**Table of distance to the site's neighbours and maximum gap near the Fermi level, point defects in crystals that contain germanium**

Calculated distance to the site's neighbours and maximum gap near the Fermi level for 14 point defects in crystals that contain germanium follow. Method: PBE, program: GPAW 26.7.0.

| crystal | crystal structure | defect | mean distance to neighbours (Å) | max. gap near the Fermi level (eV) |
|---|---|---|---|---|
| Si4GeC5 | I-4m2 | Al-doped, cell of 50 atoms | 1.995 | 1.35 |
| SiGeN2O | Cm | S-doped, cell of 30 atoms | 2.281 | 2.31 |
| BaGeF6 | R-3m | Al-doped, +1.6% biaxial strain in the (0001) plane, cell of 32 atoms | 1.833 | 5.55 |
| SiGeO4 | I-4 | In-doped, cell of 30 atoms | 2.042 | 3.68 |
| Ge2SeS | – | 12.5% P, sheet | 2.470 | 0.94 |
| SiGeSnN4 | Pm | Al-doped, cell of 28 atoms | 1.845 | 1.87 |
| HfGeSn2O8 | Immm | In-doped, cell of 24 atoms | 2.156 | 1.38 |
| GeO2 | P3_221 | 11.1% In | 2.049 | 2.71 |
| Ge2SnTeSe2 | P3m1 | 12.5% P | 2.833 | 0.25 |
| AlCuGe2P4 | I-4 | Si-doped, cell of 32 atoms | 2.292 | 0.38 |
| Si5Ge | P2/m | 5% B | 2.078 | 0.41 |
| SiGe | R-3m | Sn-doped, cell of 32 atoms | 2.576 | 0.26 |
| SiGeP2 | – | 5.56% Se, sheet | 2.487 | 1.51 |
| Y2SiGeO7 | Cm | F-doped, cell of 33 atoms | 1.710 | 2.87 |

- The largest maximum gap near the Fermi level in the table belongs to Al-doped BaGeF6 (5.55 eV), the smallest to Ge2SnTeSe2 with 12.5% P (0.25 eV).
- In most pairs of crystals, the one with the larger maximum gap near the Fermi level has the smaller distance to the site's neighbours.
- An exception: S-doped SiGeN2O has a larger maximum gap near the Fermi level than Al-doped Si4GeC5 (2.31 eV, 1.35 eV), while its distance to the site's neighbours of 2.281 Å is larger than the 1.995 Å of Al-doped Si4GeC5.